### Computed volume per atom, maximum zone-centre phonon frequency without LO shift and density of crystals that contain thallium

Here are volume per atom, maximum zone-centre phonon frequency without LO shift and density for 11 crystals that contain thallium. The calculations used PET-MAD-S 1.6 and were carried out in UPET 0.3.1. The mean atomic mass follows directly from the formula of each crystal.

```json
[
  {"crystal": "LiTlGeF6", "structure": "F-43m", "volume per atom (Å³)": 14.224, "max. phonon at Γ, no LO shift (cm⁻¹)": 581, "mean atomic mass (u)": 44.2, "density (g/cm³)": 5.2},
  {"crystal": "KTlAs2F12", "structure": "P-1", "volume per atom (Å³)": 14.489, "max. phonon at Γ, no LO shift (cm⁻¹)": 726, "mean atomic mass (u)": 38.8, "density (g/cm³)": 4.5},
  {"crystal": "Cr2Tl", "structure": "I4/mmm", "volume per atom (Å³)": 15.354, "max. phonon at Γ, no LO shift (cm⁻¹)": 278, "mean atomic mass (u)": 102.8, "density (g/cm³)": 11.1},
  {"crystal": "Ga5Tl3C6", "structure": "Pm", "volume per atom (Å³)": 15.485, "max. phonon at Γ, no LO shift (cm⁻¹)": 655, "mean atomic mass (u)": 73.8, "density (g/cm³)": 7.9},
  {"crystal": "NbTlSi2", "structure": "P6_3mc", "volume per atom (Å³)": 19.927, "max. phonon at Γ, no LO shift (cm⁻¹)": 418, "mean atomic mass (u)": 88.4, "density (g/cm³)": 7.4},
  {"crystal": "Lu2TlAg", "structure": "Heusler", "volume per atom (Å³)": 23.539, "max. phonon at Γ, no LO shift (cm⁻¹)": 105, "mean atomic mass (u)": 165.5, "density (g/cm³)": 11.7},
  {"crystal": "MgTl", "structure": "CsCl type", "volume per atom (Å³)": 23.962, "max. phonon at Γ, no LO shift (cm⁻¹)": 147, "mean atomic mass (u)": 114.3, "density (g/cm³)": 7.9},
  {"crystal": "InTlAu2S4", "structure": "P222_1", "volume per atom (Å³)": 25.448, "max. phonon at Γ, no LO shift (cm⁻¹)": 341, "mean atomic mass (u)": 105.2, "density (g/cm³)": 6.9},
  {"crystal": "KAl2TlCl8", "structure": "Cmmm", "volume per atom (Å³)": 26.002, "max. phonon at Γ, no LO shift (cm⁻¹)": 382, "mean atomic mass (u)": 48.4, "density (g/cm³)": 3.1},
  {"crystal": "CsKTlAgCl6", "structure": "P4/nmm", "volume per atom (Å³)": 29.212, "max. phonon at Γ, no LO shift (cm⁻¹)": 252, "mean atomic mass (u)": 69.7, "density (g/cm³)": 4.0},
  {"crystal": "CsRbTlSbCl6", "structure": "F-43m", "volume per atom (Å³)": 35.637, "max. phonon at Γ, no LO shift (cm⁻¹)": 262, "mean atomic mass (u)": 75.7, "density (g/cm³)": 3.5}
]
```

A higher mean atomic mass tends to go with a lower maximum zone-centre phonon frequency without LO shift. NbTlSi2 and CsKTlAgCl6 run against this tendency. The mean atomic mass of NbTlSi2 is higher, at 88.4 u against 69.7 u. Yet its maximum zone-centre phonon frequency without LO shift is higher, at 418 cm⁻¹ against 252 cm⁻¹. Whether all of these crystals can be made is not shown by these calculations. Some have never been made.